For 11 point defects in crystals that contain titanium, the table gives the gap between filled and empty levels and defect formation energy as calculated in Quantum ESPRESSO at the PBE level.

```
crystal     crystal structure                                      defect  gap between filled and empty levels (eV)  defect formation energy (eV)
TiPtSi           half-Heusler           Li interstitial, cell of 25 atoms                                     0.000                          0.25
SrTiO3                   P4mm           Li interstitial, cell of 41 atoms                                     0.000                          0.81
TiGaCl6                     –         Ti vacancy, sheet, cell of 31 atoms                                     1.970                          3.37
Cs2TiGe3O9             P6_3/m  O vacancy (next to 2 Ge), cell of 29 atoms                                     2.415                          3.60
ZrTiPb2O6                P4mm  O vacancy (next to 1 Ti), cell of 29 atoms                                     0.722                          4.59
Li4TiO4                  Cmcm   O vacancy (site 2 of 2), cell of 35 atoms                                     1.556                          6.21
ZrHf2TiO8                Pmm2   O vacancy (site 8 of 8), cell of 23 atoms                                     0.000                          6.32
HfTiS4                     Pc                Hf vacancy, cell of 23 atoms                                     0.000                          6.89
BaTiO3                    R3m                Ba vacancy, cell of 34 atoms                                     0.000                          8.60
ZrTi2Pb3O9               P4mm  Ti vacancy (site 2 of 2), cell of 29 atoms                                     0.370                         12.03
HfTiO4                 Pmn2_1                Hf vacancy, cell of 23 atoms                                     0.331                         16.54
```

The Hf vacancy in HfTiO4 has the highest defect formation energy in the table, 16.54 eV, and the Li interstitial in TiPtSi has the lowest defect formation energy, 0.25 eV. No clear trend links the defect formation energy to the gap between filled and empty levels across these crystals.

The 3 crystals that contain hafnium have a mean defect formation energy of 9.92 eV, the others a mean of 4.93 eV. Similar defect formation energies do not guarantee similar gaps between filled and empty levels: the O vacancy in Li4TiO4 has 6.21 eV and 1.556 eV, the O vacancy in ZrHf2TiO8 has 6.32 eV and 0.000 eV.

The defects carry no charge. Atoms removed or added are exchanged with the pure elements.